What follows are calculated maximum gap near the Fermi level and maximum shift of a host atom for 15 fluorine interstitials. I did the calculations in GPAW at the PBE level.

| crystal | crystal structure | defect | max. gap near the Fermi level (eV) | max. shift of a host atom (Å) |
|---|---|---|---|---|
| AlIn2P3 | P3m1 | F interstitial, cell of 25 atoms | 1.1 | 0.327 |
| Cd2HgSeS2 | P3m1 | F interstitial, cell of 25 atoms | 0.3 | 0.286 |
| ZnAl2S4 | spinel | F interstitial, cell of 29 atoms | 2.4 | 0.118 |
| AlInO3 | P6_3/mmc | F interstitial, cell of 31 atoms | 2.3 | 1.397 |
| Ge | P4_32_12 | F interstitial, cell of 25 atoms | 0.3 | 0.744 |
| SiC | P6_3mc | F interstitial, cell of 49 atoms | 1.8 | 0.102 |
| C | diamond | F interstitial, cell of 55 atoms | 3.1 | 0.521 |
| Ba2ZrSnO6 | P4/mmm | F interstitial, cell of 31 atoms | 1.3 | 1.701 |
| ZnS | P6_3mc | F interstitial, +2.4% biaxial strain in the (0001) plane, cell of 33 atoms | 1.9 | 0.186 |
| KInS2 | R-3m | F interstitial, cell of 29 atoms | 1.9 | 0.355 |
| GeC3 | P-4m2 | F interstitial, cell of 33 atoms | 0.6 | 1.757 |
| AlGa5As6 | Cm | F interstitial, cell of 37 atoms | 0.4 | 0.416 |
| GeSnO4 | Cmmm | F interstitial, cell of 25 atoms | 1.0 | 0.917 |
| AlGaCu2S4 | P-3m1 | F interstitial, cell of 33 atoms | 0.8 | 0.181 |
| K2TiF6 | P-3m1 | F interstitial, cell of 28 atoms | 3.7 | 0.680 |

Split by whether they contain germanium, the crystals give mean maximum gaps near the Fermi level of 0.6 eV (those 3) and 1.8 eV (the rest). As far as I can tell, knowing the maximum gap near the Fermi level of a crystal in this set tells you little about its maximum shift of a host atom.